Computed mean nearest-neighbour distance and formation energy for a set of crystals of four elements

The table holds mean nearest-neighbour distance and formation energy for 14 crystals of four elements. The values come from PET-MAD-S 1.6 calculations run in UPET.

| crystal | structure | mean nearest-neighbour distance (Å) | formation energy (eV/atom) |
|---|---|---|---|
| Tl2CuAgTe4 | I-4 | 2.68 | -0.1885 |
| HfNbAlC | P-3m1 | 2.38 | -0.6930 |
| W2MoSi5Ge | Fmm2 | 2.59 | -0.2802 |
| LaCuSbCl | R3m | 2.46 | -0.7795 |
| AlGaIn2N4 | I-42m | 1.98 | -0.5775 |
| Y3Sc2AlN6 | P3m1 | 2.29 | -1.8606 |
| V3W2MoSi3 | I4mm | 2.61 | -0.2192 |
| Cs2YAuCl6 | Fm-3m | 2.87 | -2.0263 |
| Hf2NbCN2 | Imm2 | 2.24 | -1.4978 |
| Al3Ga2InN6 | Cm | 1.92 | -1.0240 |
| CsPbI2Br | P4/mmm | 3.32 | -1.4123 |
| Al3In2As3P2 | Imm2 | 2.46 | -0.5270 |
| Na2InBr2Cl | P3m1 | 2.97 | -1.5748 |
| CsNaGeF6 | F-43m | 2.02 | -2.9403 |

Sorting by mean nearest-neighbour distance gives no recognisable order in formation energy. The largest mean nearest-neighbour distance in the table belongs to CsPbI2Br (3.32 Å), the smallest to Al3Ga2InN6 (1.92 Å).